We calculated the band gaps of 10 crystals of space group P3m1 that contain antimony with PBE. The calculations were run in Elk. The results are in the table. Before these calculations, the structures had been relaxed with a different method, PBEsol. The mean atomic mass follows from the formula alone. It is not a result of the calculations.

```
crystal     band gap (eV)  mean atomic mass (u)
AlGa2Sb3             0.28                  88.6
Ga2InSb3             0.00                 103.3
SnSbCl               0.00                  92.0
In3SbAs2             0.00                 102.7
AlGaSbAs             0.30                  73.3
InBSbAs              0.00                  80.6
Al4SbAs3             0.60                  56.8
Ga3SbAs2             0.00                  80.1
Al3SbAs2             0.71                  58.8
AlGa2Sb2As           0.23                  80.8
```

We split the table into two groups. The 5 crystals that contain aluminium have a mean band gap of 0.42 eV. The others average 0.00 eV. In most cases, a higher mean atomic mass goes with a smaller band gap. There may be exceptions. An exception is AlGa2Sb3. Its mean atomic mass is higher than that of Ga3SbAs2, at 88.6 u against 80.1 u. Its band gap is larger, though, at 0.28 eV against 0.00 eV.